The table below covers 8 crystals of space group P2/m that contain molybdenum. Its columns give the density of states near the Fermi level and Fermi velocity. None of these values was measured. They come from r2SCAN calculations in VASP 6.6.1. Unlike the other columns, the mean atomic mass depends only on the formula.

```
crystal  DOS within 0.2 eV of the Fermi level (states/eV per atom)  mean atomic mass (u)  mean Fermi velocity (×10⁵ m/s)
Nb2WMo                                                       0.618                 116.4                            6.36
NbW2Mo                                                       0.390                 139.1                            7.84
AlWMo2                                                       0.636                 100.7                            4.37
HfTiMo2                                                      1.043                 104.6                            4.23
WMo3                                                         0.511                 117.9                            7.61
TaWMo2                                                       0.377                 139.2                            7.74
AgMo3                                                        0.727                  98.9                            4.02
TaW2Mo                                                       0.348                 161.1                            7.86
```

TaW2Mo has the highest Fermi velocity in the table, at 7.86 ×10⁵ m/s. AgMo3 has the lowest Fermi velocity, at 4.02 ×10⁵ m/s. Compare the Fermi velocity with the mean atomic mass. On the whole, a higher Fermi velocity comes with a higher mean atomic mass. NbW2Mo and TaWMo2 break the pattern. NbW2Mo has the higher Fermi velocity, at 7.84 ×10⁵ m/s against 7.74 ×10⁵ m/s. Its mean atomic mass, 139.1 u, is lower than the 139.2 u of TaWMo2.